# Table of minimum direct gap and effective electron mass for crystals that contain tantalum

The table below lists the minimum direct gap and effective electron mass of 7 crystals that contain tantalum, calculated with PBE in GPAW. Before these calculations, the structures had been relaxed with another method, LDA. You do not need a calculation for the mean atomic mass: it is determined by the formula alone.

```
crystal             minimum direct gap (eV)  electron mass (mₑ)  mean atomic mass (u)
Na2TaNbO6 (P4/mmm)                    2.126                0.40                    42
Cs2RbTaS8 (I-42m)                     1.183                0.79                    66
TaPb2BiO6 (Fm-3m)                     0.699                0.32                    90
K2TaNbO6 (R3m)                        1.938                0.42                    45
Ba2TaBiO6 (Fm-3m)                     2.533                0.78                    76
Cs2RbTaSe8 (I-42m)                    0.867                0.67                    97
Na2TaNbO6 (R3)                        2.807                0.64                    42
```

Of all crystals in the table, Na2TaNbO6 (R3) has the largest minimum direct gap (2.807 eV), and TaPb2BiO6 has the smallest minimum direct gap (0.699 eV). On the whole, the mean atomic mass falls as the minimum direct gap rises: where the minimum direct gap is larger, the mean atomic mass is mostly lower. Not every pair fits. Take Ba2TaBiO6 (minimum direct gap 2.533 eV, mean atomic mass 76 u) and K2TaNbO6 (minimum direct gap 1.938 eV, mean atomic mass 45 u): Ba2TaBiO6 has the larger minimum direct gap, yet its mean atomic mass is higher. Averaged over the 3 crystals that contain niobium, the minimum direct gap comes to 2.290 eV. The other crystals average 1.321 eV.